The following table gives 6 crystals of space group R-3c that contain oxygen together with their minimum direct gap, mean nearest-neighbour distance and lattice parameter c, as obtained from revTPSS calculations run in VASP 6.6.1. Do not mistake the mean atomic mass for a computed property, because it comes straight from the formula of each crystal.

```
crystal  mean atomic mass (u)  minimum direct gap (eV)  mean nearest-neighbour distance (Å)    c (Å)
ScBO3                      21                     4.42                                1.538  15.3628
InBO3                      35                     3.25                                1.547  15.5754
LaScO3                     46                     4.16                                2.152  13.8652
LiBiO3                     53                     0.77                                1.954  14.3014
ScBiO3                     60                     2.13                                2.146  13.7671
TaAgO3                     67                     1.90                                2.082  13.8233
```

As a rule, though not without exceptions, the crystals whose lattice parameter c is larger have a lower mean atomic mass. One exception is worth pointing out: InBO3 has a larger lattice parameter c than ScBO3 (15.5754 Å against 15.3628 Å), but its mean atomic mass is higher, 35 u compared with 21 u. The lattice parameter c is largest for InBO3 (15.5754 Å) and smallest for ScBiO3 (13.7671 Å).